**Table of band gaps for crystals that contain scandium**

The table below lists the calculated band gaps of 7 crystals that contain scandium, obtained with LAK in VASP 6.6.1. All geometries come from an earlier relaxation with PBEsol. Keep in mind that the mean atomic mass follows from the formula alone.

```
crystal,mean atomic mass (u),band gap (eV)
Lu2ScAlO6 (P4/mmm),51.79,3.182
Ba2ScTaO6 (Pmm2),59.66,1.751
Y2ScAlGaN5 (Cm),38.95,1.659
ScN (rock salt),29.48,0.512
Sc2AlFeO6 (C2/m),26.87,0.000
ScTaAl2 (Pmn2_1),69.97,0.000
Sc2NbVAl4Sb4 (C222),69.06,0.000
```

Among the crystals, 3 contain oxygen. Their mean band gap is 1.644 eV, while that of the others is 0.543 eV. If the crystals are sorted by mean atomic mass, the band gap column does not follow in any clear way.

Calculations of this kind do not show whether all of these crystals can be made, and some of them exist only on paper.